The table lists 15 crystals of space group Cmmm that contain aluminium with their longitudinal speed of sound, density and volume per atom. We calculated these values with PBEsol, using Quantum ESPRESSO 7.5.

<table>
<tr><th>crystal</th><th>longitudinal speed of sound (km/s)</th><th>density (g/cm³)</th><th>volume per atom (Å³)</th></tr>
<tr><td>YAl3N4</td><td>9.421</td><td>4.7</td><td>9.93</td></tr>
<tr><td>Sc3AlN4</td><td>10.042</td><td>4.3</td><td>10.49</td></tr>
<tr><td>Sc2AlInN4</td><td>8.537</td><td>5.5</td><td>10.82</td></tr>
<tr><td>ScAlIn2N4</td><td>7.361</td><td>6.6</td><td>11.22</td></tr>
<tr><td>YAlIn2N4</td><td>6.814</td><td>7.0</td><td>11.88</td></tr>
<tr><td>Al3Cu5</td><td>5.807</td><td>6.7</td><td>12.36</td></tr>
<tr><td>VAl</td><td>7.530</td><td>4.7</td><td>13.82</td></tr>
<tr><td>Al3Pd5</td><td>5.543</td><td>9.0</td><td>14.15</td></tr>
<tr><td>Al3Pt5</td><td>4.716</td><td>15.3</td><td>14.38</td></tr>
<tr><td>TiAl6W</td><td>7.138</td><td>5.4</td><td>15.03</td></tr>
<tr><td>TaAl6W</td><td>6.214</td><td>7.2</td><td>15.18</td></tr>
<tr><td>NbAl6W</td><td>6.767</td><td>6.0</td><td>15.19</td></tr>
<tr><td>TaAl</td><td>4.956</td><td>10.6</td><td>16.32</td></tr>
<tr><td>NbAl</td><td>6.463</td><td>6.1</td><td>16.38</td></tr>
<tr><td>BaSrAl8</td><td>5.346</td><td>3.3</td><td>22.30</td></tr>
</table>

In most cases, the crystals with a larger volume per atom have a lower longitudinal speed of sound. The trend does not hold for NbAl and Al3Pt5. NbAl has a volume per atom of 16.38 Å³, which is larger than the 14.38 Å³ of Al3Pt5. Its longitudinal speed of sound of 6.463 km/s is still higher than the 4.716 km/s of Al3Pt5. The comparison of TiAl6W with Al3Cu5 gives another counterexample. For TiAl6W, the volume per atom is 15.03 Å³, and for Al3Cu5, it is 12.36 Å³. Despite the larger volume per atom, TiAl6W has a longitudinal speed of sound of 7.138 km/s, which is higher than the 5.807 km/s of Al3Cu5. The longitudinal speed of sound reaches its maximum of 10.042 km/s for Sc3AlN4. Its minimum, 4.716 km/s, belongs to Al3Pt5.